# Crystals that contain antimony: maximum zone-centre phonon frequency without LO shift and minimum optical phonon frequency

I calculated the maximum zone-centre phonon frequency without LO shift and minimum optical phonon frequency of 16 crystals that contain antimony with PET-OMat-S+D3(BJ) in UPET, and the table below lists the results. Unlike the other columns, the mean atomic mass is not computed but read off the formula.

```
crystal      structure  max. phonon at Γ, no LO shift (cm⁻¹)  min. optical phonon at Γ (cm⁻¹)  mean atomic mass (u)
TaSbBr8           P2/m                                 248.2                           -37.12                    94
AlGa2In3Sb6       P3m1                                 309.0                            19.14                   103
In3Sb3Te8Se         Cm                                 164.4                            30.55                   121
GaIn2Sb3         I-4m2                                 200.7                            35.27                   111
TaSbCl8           Cmmm                                 377.4                           -84.84                    59
In5SbP4            R3m                                 322.3                            26.28                    82
Al2InBSb4           Pm                                 501.5                            40.01                    83
AlIn2Sb3          Imm2                                 300.5                            38.89                   104
TaNbSb2O10          Pm                                 954.7                           -33.83                    48
Al2Ga5InSb8         Cm                                 317.7                            26.54                    93
GeSnSb4Te8          Cm                                 171.7                            35.57                   121
AlB2SbP2          P3m1                                 721.6                            93.13                    39
BaSbBr            Fdd2                                 114.7                            38.27                   113
Na2SbNO6           R32                                1330.7                            80.12                    28
AlIn3Sb3N          R3m                                 598.8                            42.25                    94
Sb4Te3Se3           Pm                                 203.8                            13.98                   111
```

- The minimum optical phonon frequency of AlB2SbP2, 93.13 cm⁻¹, is the highest minimum optical phonon frequency here, while that of TaSbCl8, -84.84 cm⁻¹, is the lowest minimum optical phonon frequency.
- In these crystals the minimum optical phonon frequency and the maximum zone-centre phonon frequency without LO shift look unrelated.
- I split the table: the 3 crystals that contain tantalum average -51.93 cm⁻¹ in minimum optical phonon frequency, the remaining ones 40.00 cm⁻¹.

A note on the phonon frequencies: I list imaginary frequencies as negative numbers. Where one appears, the structure is not stable in this form. Some of these crystals exist only on paper, and nothing in these calculations tells me whether they can be made.